### Summary of surface energy and work function for films with (0001) faces

The table lists the surface energy and work function of 13 films with (0001) faces, calculated with PBE in GPAW 26.7.0.

| crystal | crystal structure | film | surface energy (J/m²) | work function (eV) |
|---|---|---|---|---|
| Rh(0001) | hcp | 17.5 Å | 1.962 | 5.193 |
| Ru(0001) | hcp | 12.7 Å | 2.577 | 4.989 |
| Ag(0001) | hcp | 14.4 Å | 0.740 | 4.422 |
| MnZn3(0001) | P6_3/mmc | 6.5 Å | 1.027 | 4.370 |
| Zr(0001) | hcp | 5.2 Å | 1.527 | 4.055 |
| Pt2Rh(0001) | CdI2 type | 13.6 Å | 1.371 | 5.557 |
| Fe3Re(0001) | P6_3/mmc | 8.1 Å | 2.834 | 5.208 |
| WSi2(0001) | P6_422 | 11.1 Å | 1.899 | 4.360 |
| Zr3N2(0001) | R-3c | 7.9 Å | 2.344 | 4.377 |
| Al3Cu2(0001) | P-3m1 | 20.2 Å | 1.116 | 4.333 |
| TaW3(0001) | R-3m | 4.6 Å | 3.427 | 3.791 |
| Ti(0001) | P6/mmm | 7.5 Å | 2.473 | 3.681 |
| Ti3Sn(0001) | P6_3/mmc | 7.1 Å | 1.619 | 4.199 |

We saw no clear link between the surface energy and the work function of these crystals. For work function, the extremes were Pt2Rh(0001) at 5.557 eV and Ti(0001) at 3.681 eV.